**Crystals that contain calcium: calculated effective hole mass and band gap**

We calculate the effective hole mass and band gap of 8 crystals that contain calcium with rSCAN in VASP, and the table below gives the results. Before these calculations, PBEsol relaxes all crystal structures. The formula alone gives the mean atomic mass, so this column is not a calculated result.

| crystal | mean atomic mass (u) | hole mass (mₑ) | band gap (eV) |
|---|---|---|---|
| CaZnC2O6 (R-3) | 22.5 | 2.25 | 4.713 |
| CaLiGeHO4 (P2_1) | 23.1 | 1.80 | 4.548 |
| CaPbS2 (R-3m) | 77.8 | 0.33 | 2.113 |
| Ca12SiGe3O4 (Pmm2) | 39.5 | 0.09 | 0.323 |
| CaCO3 (R-3c) | 20.0 | 2.62 | 5.684 |
| CaTi2PbO6 (Imm2) | 43.9 | 1.37 | 2.098 |
| CaLiSiHO4 (P2_1) | 17.5 | 1.61 | 5.629 |
| CaMgTi2O6 (Imm2) | 25.6 | 0.99 | 2.767 |

We see band gap and effective hole mass move together in most rows: a crystal with a larger band gap usually has a larger effective hole mass. CaPbS2 and CaTi2PbO6 go against this tendency. The band gap of CaPbS2 is larger (2.113 eV against 2.098 eV), yet its effective hole mass is smaller (0.33 mₑ against 1.37 mₑ).